## Calculated distance to the site's neighbours and change in volume per atom of point defects in crystals that contain scandium

The table below lists the distance to the site's neighbours and change in volume per atom of 12 point defects in crystals that contain scandium. I calculate all values with PBEsol in GPAW 26.7.0.

```
crystal     crystal structure                      defect  mean distance to neighbours (Å)  change in volume (%)
ScAl2As3                P-6m2                      25% Pb                           3.1459                 7.692
Cs2NaScCl6              Fm-3m  La-doped, cell of 40 atoms                           2.7065                 4.324
ScCuTeO                  Pmm2                      25% Ca                           2.1769                 3.966
MgScGe2                  Amm2                      25% Na                           2.9483                 2.847
Sc4AlInN6                  Cm                      25% Cd                           2.3400                 2.710
Mg16ScAl12              I-43m  Sn-doped, cell of 29 atoms                           3.2716                 0.818
ScNbSi                   Fmmm                    8.33% Al                           2.7216                 0.685
ScInN2               I4_1/amd                    12.5% Cd                           2.3512                 0.092
Y3Sc4N7                  C2/m                     7.14% O                           2.3533                -0.493
NaLi6Sc                  R-3m  Zn-doped, cell of 32 atoms                           2.8416                -1.560
Sc                        fcc  Zn-doped, cell of 27 atoms                           3.1646                -1.799
CsRbNaScF6              F-43m  Sr-doped, cell of 40 atoms                           2.8174                -2.609
```

The distance to the site's neighbours is largest for Sn-doped Mg16ScAl12, at 3.2716 Å, and smallest for ScCuTeO with 25% Ca, at 2.1769 Å. I see no clear relation between the change in volume per atom and the distance to the site's neighbours in this table. Of the crystals in the table, 3 contain nitrogen. Their mean distance to the site's neighbours is 2.3482 Å, against 2.8660 Å for the others.